### Calculated effective electron mass and mean nearest-neighbour distance for crystals of space group Cm

For 16 crystals of space group Cm, the effective electron mass and mean nearest-neighbour distance were computed at the PBE level in the unnamed code and are listed here.

| crystal | electron mass (mₑ) | mean nearest-neighbour distance (Å) |
|---|---|---|
| Zn3Cd2Te3Se2 | 0.1 | 2.5892 |
| Cd5Se2S3 | 0.1 | 2.5889 |
| Zn3CdHgPbSe6 | 0.3 | 2.5602 |
| Ca2Mg4As3N | 0.2 | 2.4828 |
| GaAlAs2 | 0.1 | 2.4796 |
| AlGa2In3P6 | 0.1 | 2.4327 |
| GaB5Sb2As4 | 0.4 | 2.1516 |
| HfCdO3 | 0.3 | 2.1120 |
| Sc2Ga3InN6 | 0.2 | 2.0369 |
| AlGa4InN6 | 0.2 | 1.9540 |
| Na4SiGeO6 | 0.5 | 1.8961 |
| AlGa3In3BN8 | 0.1 | 1.8925 |
| W2TeO9 | 0.6 | 1.8824 |
| Lu2TaPO8 | 1.3 | 1.8778 |
| Y2SiGeO7 | 0.5 | 1.7953 |
| Sc2SiGeO7 | 2.4 | 1.7636 |

Of the crystals in the table, Zn3Cd2Te3Se2 had the largest mean nearest-neighbour distance (2.5892 Å) and Sc2SiGeO7 the smallest mean nearest-neighbour distance (1.7636 Å). As a tendency, a larger mean nearest-neighbour distance went with a smaller effective electron mass in this table. Comparing Zn3CdHgPbSe6 with AlGa3In3BN8 gave an exception. Zn3CdHgPbSe6 had a larger mean nearest-neighbour distance, 2.5602 Å against 1.8925 Å, and still an effective electron mass that was larger, 0.3 mₑ against 0.1 mₑ. Y2SiGeO7 and Sc2SiGeO7 had nearly the same mean nearest-neighbour distance (1.7953 Å and 1.7636 Å) but clearly different effective electron masses (0.5 mₑ and 2.4 mₑ).